### Results for films with (110) faces: density of states near the Fermi level and maximum atomic spin moment

For 11 films with (110) faces, the density of states near the Fermi level and maximum atomic spin moment were calculated with r2SCAN using VASP 6.6.1, and the results are gathered in the following table. Structural relaxation had been performed earlier with PBEsol, and the resulting crystal structures were used as they were.

```
crystal       crystal structure   film  DOS within 0.2 eV of the Fermi level (states/eV per atom)  max. spin moment of an atom (μB)
NiCu(110)                  C2/m  9.5 Å                                                       0.79                               0.8
FeNi2Pt(110)               Pmmm  4.2 Å                                                       0.76                               3.3
AlFe3(110)                Fm-3m  8.0 Å                                                       0.74                               2.7
MnAl2Cu(110)             P4/mmm  4.0 Å                                                       0.50                               3.5
Fe2CoNi(110)               Pmmm  4.0 Å                                                       0.74                               3.1
FeRu2Sn(110)            Heusler  6.5 Å                                                       0.82                               3.3
Mn2CoPd(110)             P4/mmm  4.1 Å                                                       0.60                               3.9
FeB(110)               I4_1/amd  4.1 Å                                                       0.55                               2.3
CoNiCu2(110)               Pmmm  4.1 Å                                                       0.69                               2.0
Ni(110)                     fcc  4.9 Å                                                       1.00                               0.9
MnFeNi(110)                Pmmm  8.0 Å                                                       0.91                               3.6
```

The highest density of states near the Fermi level in the table is found for Ni(110), namely 1.00 states/eV per atom, and the lowest for MnAl2Cu(110), namely 0.50 states/eV per atom. For the crystals considered here, knowing the maximum atomic spin moment says little about the density of states near the Fermi level, as no consistent relation between them can be seen.